Crystals of space group Cm: calculated shear modulus and bulk modulus

Using VASP at the PBEsol level, I obtained the shear modulus and bulk modulus for 13 crystals of space group Cm, as tabulated below.

| crystal | shear modulus (GPa) | bulk modulus (GPa) |
|---|---|---|
| NaPTeH2O3 | 12.0 | 21.5 |
| Cd6Te5Se | 14.2 | 43.1 |
| ZnInAgTe3 | 16.8 | 47.5 |
| ZnIn2Se3S | 20.8 | 39.6 |
| BiSb3Te4Se2 | 21.0 | 33.8 |
| Al2GaIn2As5 | 34.1 | 64.5 |
| AlIn2AsP2 | 34.3 | 68.8 |
| Ga4Sb2AsP | 38.1 | 62.5 |
| MgZnO2 | 42.8 | 132.6 |
| AlGaPN | 62.9 | 118.2 |
| Al2GaInO6 | 67.7 | 161.0 |
| Al2GaPN2 | 79.5 | 142.4 |
| AlB3N4 | 221.0 | 308.3 |

As a rule, though not without exceptions, the crystals with a higher bulk modulus are also those whose shear modulus is higher. Compare Cd6Te5Se and BiSb3Te4Se2. The bulk modulus of Cd6Te5Se is higher (43.1 GPa against 33.8 GPa), but its shear modulus is lower (14.2 GPa against 21.0 GPa), contrary to the tendency.